Below are 9 crystals of two elements with their bulk modulus, shear modulus and minimum direct gap, as calculated using VASP with PBEsol.

<table>
<tr><th>crystal</th><th>structure</th><th>bulk modulus (GPa)</th><th>shear modulus (GPa)</th><th>minimum direct gap (eV)</th></tr>
<tr><td>KC</td><td>I4_1/acd</td><td>20.77</td><td>9</td><td>3.238</td></tr>
<tr><td>AlH3</td><td>R-3c</td><td>38.36</td><td>48</td><td>2.537</td></tr>
<tr><td>SnS2</td><td>Fd-3m</td><td>41.21</td><td>27</td><td>1.166</td></tr>
<tr><td>SrSe2</td><td>I4/mcm</td><td>46.57</td><td>26</td><td>1.428</td></tr>
<tr><td>SiGe5</td><td>P-3m1</td><td>72.65</td><td>52</td><td>0.195</td></tr>
<tr><td>AlP</td><td>zinc blende</td><td>86.77</td><td>46</td><td>3.152</td></tr>
<tr><td>Si3Ge</td><td>Cmcm</td><td>87.43</td><td>59</td><td>0.443</td></tr>
<tr><td>RuSe2</td><td>Pa-3</td><td>161.19</td><td>103</td><td>0.545</td></tr>
<tr><td>SnO2</td><td>fluorite</td><td>208.55</td><td>63</td><td>1.572</td></tr>
</table>

Bulk modulus and shear modulus tend to rise together here, with some exceptions. Against the tendency, SrSe2 shows a higher bulk modulus than AlH3 (46.57 GPa vs. 38.36 GPa), while its shear modulus is lower (26 GPa vs. 48 GPa). The highest shear modulus in the table belongs to RuSe2 (103 GPa), the lowest to KC (9 GPa).